Calculated values of band gap and effective hole mass across crystals of three elements

For 11 crystals of three elements, we calculated the band gap and effective hole mass with LAK, using VASP, and the results are collected in the table below. Before these calculations, the structures had been relaxed with r2SCAN.

<table>
<tr><th>crystal</th><th>band gap (eV)</th><th>hole mass (mₑ)</th></tr>
<tr><td>K3I2Cl (P-3m1)</td><td>4.262</td><td>1.24</td></tr>
<tr><td>SiGeO4 (P312)</td><td>4.945</td><td>2.14</td></tr>
<tr><td>Ga8As5P3 (P2)</td><td>1.934</td><td>0.20</td></tr>
<tr><td>Zr2HfS6 (P-3m1)</td><td>0.422</td><td>0.27</td></tr>
<tr><td>ThTi2O6 (C2/m)</td><td>3.658</td><td>1.31</td></tr>
<tr><td>TaNbO5 (P2/m)</td><td>2.369</td><td>1.74</td></tr>
<tr><td>Si2Ge3Sn (Pmn2_1)</td><td>0.457</td><td>0.22</td></tr>
<tr><td>MgZn3Cl8 (P1)</td><td>5.125</td><td>1.45</td></tr>
<tr><td>SiGe3O8 (P2/m)</td><td>3.479</td><td>1.31</td></tr>
<tr><td>Al5InP6 (P3m1)</td><td>2.040</td><td>0.45</td></tr>
<tr><td>LiBrO3 (R3m)</td><td>4.309</td><td>1.04</td></tr>
</table>

Among these crystals, SiGeO4 has the largest effective hole mass at 2.14 mₑ, while Ga8As5P3 has the smallest at 0.20 mₑ. The band gap and the effective hole mass largely move together, so a larger band gap mostly comes with a larger effective hole mass.

An exception is LiBrO3: its band gap is larger than that of TaNbO5 (4.309 eV against 2.369 eV), yet its effective hole mass is smaller (1.04 mₑ against 1.74 mₑ). Of the entries, 5 crystals contain oxygen, and their mean effective hole mass is 1.51 mₑ, whereas the remaining crystals average 0.64 mₑ.